### Calculated mean nearest-neighbour distance, density of states near the Fermi level and surface energy of films that contain nickel

For each of 9 films that contain nickel, the table lists the mean nearest-neighbour distance, density of states near the Fermi level and surface energy. These are computed values, obtained with r2SCAN as implemented in VASP.

\begin{tabular}{lrrrrr}
\hline
crystal & crystal structure & film & mean nearest-neighbour distance (Å) & DOS within 0.2 eV of the Fermi level (states/eV per atom) & surface energy (J/m²) \\
\hline
Al5Ni(001) & P2/m & 6.6 Å & 2.65 & 0.456 & 0.956 \\
ZrNi(010) & Cmcm & 4.9 Å & 2.60 & 0.927 & 1.627 \\
Al3NiCuPt(110) & P4mm & 4.2 Å & 2.48 & 0.497 & 1.327 \\
NiCu5(100) & C2/m & 4.1 Å & 2.44 & 0.407 & 1.638 \\
HfNi2Si(001) & Pmma & 18.1 Å & 2.41 & 0.624 & 2.656 \\
Ti2Ni2SiGe(010) & P2\_1/m & 3.7 Å & 2.35 & 0.751 & 2.212 \\
NiAs2(100) & Pnnm & 7.1 Å & 2.29 & 0.467 & 1.357 \\
CoNiSi2(010) & Pmc2\_1 & 17.3 Å & 2.24 & 0.367 & 3.231 \\
YNiC2(010) & Amm2 & 9.0 Å & 1.79 & 0.402 & 2.281 \\
\hline
\end{tabular}

- No crystal in the table exceeds the mean nearest-neighbour distance of Al5Ni(001), which is 2.65 Å, and none falls below that of YNiC2(010), which is 1.79 Å.
- Crystals with a higher surface energy mostly have a smaller mean nearest-neighbour distance.
- Compare NiCu5(100) with NiAs2(100). The surface energy of NiCu5(100) is higher (1.638 J/m² against 1.357 J/m²), while its mean nearest-neighbour distance is larger (2.44 Å against 2.29 Å), contrary to the tendency.